The following table gives the gap between filled and empty levels and defect formation energy of 7 point defects in crystals that contain molybdenum. The values are results of rev-vdW-DF2 calculations carried out in VASP 6.6.1.

| crystal | crystal structure | defect | gap between filled and empty levels (eV) | defect formation energy (eV) |
|---|---|---|---|---|
| WMoTe2Se2 | P-6m2 | W vacancy, cell of 23 atoms | 0.000 | 4.4 |
| Mo2Te3S | P3m1 | Mo vacancy (next to 3 S and 3 Te), cell of 23 atoms | 0.000 | 3.7 |
| MoTeSe | P-6m2 | Se vacancy, cell of 23 atoms | 0.041 | 3.4 |
| WMoTeSe3 | P3m1 | Se vacancy (site 6 of 6), cell of 35 atoms | 0.461 | 3.3 |
| WMoTe3Se | P3m1 | Se-on-W antisite, cell of 24 atoms | 0.000 | 2.2 |
| WMoTe2S2 | P-6m2 | Cu interstitial, cell of 25 atoms | 0.000 | 1.5 |
| Mo2TeS3 | P3m1 | S interstitial, cell of 25 atoms | 0.000 | 1.3 |

The W vacancy in WMoTe2Se2 shows the highest defect formation energy in the table (4.4 eV), the S interstitial in Mo2TeS3 the lowest (1.3 eV). Between defect formation energy and gap between filled and empty levels the table reveals no consistent trend. A mean defect formation energy of 2.2 eV is found for the 3 crystals that contain sulfur, and of 3.3 eV for the rest. The defects considered carry no charge. Their energies are stated for atoms exchanged with the pure elements.